## Point defects in crystals that contain silicon: calculated defect formation energy, maximum shift of a host atom and outward shift of the neighbours

For 11 point defects in crystals that contain silicon, the defect formation energy, maximum shift of a host atom and outward shift of the neighbours listed here were calculated with PET-OMat-S, using UPET.

```
crystal     crystal structure                                                                                       defect  defect formation energy (eV)  max. shift of a host atom (Å)  mean outward shift of neighbours (Å)
SiSn                     P3m1                                                   Sn vacancy (site 1 of 3), cell of 23 atoms                         2.267                          2.526                                  -0.8
Al2SiO5                   P-1                                                   Si vacancy (site 1 of 2), cell of 31 atoms                        14.393                          0.272                                   0.2
SiC                  wurtzite                                                           C-on-Si antisite, cell of 48 atoms                         2.871                          0.225                                  -0.2
Si3Ge                    P2/m                                         Si vacancy (next to 2 Ge and 2 Si), cell of 31 atoms                         2.894                          0.537                                  -0.3
Si2GeC                 P6_3mc                                                           Si-on-C antisite, cell of 32 atoms                        -0.084                          0.363                                   0.3
Si7C                       Cm                                             C-on-Si antisite (site 6 of 7), cell of 32 atoms                         2.584                          0.676                                   0.0
MgSiP2                  I-42d                                                           Si-on-P antisite, cell of 32 atoms                         1.952                          0.093                                   0.0
Si3Ge3N8                 P31c                                                                 Si vacancy, cell of 27 atoms                        11.430                          0.282                                   0.1
Si2GeSn3N8               Imm2                                                   Sn vacancy (6-fold site), cell of 27 atoms                         6.257                          0.137                                   0.1
WSiC2                  P6_3mc                                           C vacancy (next to 3 Si and 1 W), cell of 31 atoms                         1.550                          0.311                                  -0.1
SiGe                   P2_1/m  Ge vacancy (next to 3 Ge and 1 Si), +2% biaxial strain in the (001) plane, cell of 63 atoms                         2.832                          0.419                                  -0.3
```

Of the crystals listed, the Si vacancy in Al2SiO5 has the highest defect formation energy, 14.393 eV, and the Si-on-C antisite in Si2GeC the lowest, -0.084 eV. No clear connection between the defect formation energy and the maximum shift of a host atom appears in these data. The 4 crystals that contain carbon have a mean defect formation energy of 1.730 eV, the others one of 6.004 eV. The energies listed are for neutral defects, with atoms exchanged with the pure elements.